Screening crystals of space group Pm-3m that contain oxygen by band gaps

The table below lists the band gaps of 8 crystals of space group Pm-3m that contain oxygen, calculated with r2SCAN+rVV10 in VASP. The atomic positions and cell shapes had already been relaxed with PBEsol, not with the method used for these calculations. Mean atomic masses were not computed in this study but derived from the formulas.

```
crystal  band gap (eV)  mean atomic mass (u)
Ca3PbO           0.153                    69
Mg3ZnO4          2.961                    25
MgZn3O4          1.823                    36
MgCd3O4          0.423                    53
Mg3CdO4          1.778                    31
Ca3GeO           0.191                    42
Ba3PbO           0.000                   127
Sr3PbO           0.000                    97
```

In this set, a higher mean atomic mass generally comes with a smaller band gap, although the relation is not strict. The trend has exceptions. MgZn3O4 has a higher mean atomic mass than Mg3CdO4 (36 u against 31 u), yet its band gap, 1.823 eV, is larger than that of Mg3CdO4, 1.778 eV. If we split the table into crystals that contain magnesium and those that do not, the 4 in the first group have a mean band gap of 1.746 eV and the rest a mean of 0.086 eV.